## Crystals of space group I4/mmm, volumes per atom

The following 9 crystals of space group I4/mmm are listed with their volumes per atom, as calculated in UPET with PET-OMat-S. Mean atomic mass is fixed by the formula and is not a calculated quantity.

```
crystal     mean atomic mass (u)  volume per atom (Å³)
CaMn2Pb2                  112.87                 25.29
CaPd2Ge2                   79.64                 19.35
Ta2O5                      63.13                 19.27
Ba2ZrO4                    61.41                 17.39
Mn8Cr                      54.61                 11.23
TiNbAl12W2                 52.01                 15.53
AlCo2Ni                    50.89                 11.33
Sr2RuO4                    48.62                 13.99
Al4NiRu                    44.62                 16.19
```

Volume per atom ranges from 11.23 Å³ for Mn8Cr to 25.29 Å³ for CaMn2Pb2. The table shows a tendency toward a larger volume per atom in crystals with a higher mean atomic mass. The tendency does not hold for Mn8Cr and Al4NiRu. Although the mean atomic mass of Mn8Cr (54.61 u) is higher than that of Al4NiRu (44.62 u), its volume per atom (11.23 Å³) is smaller than that of Al4NiRu (16.19 Å³).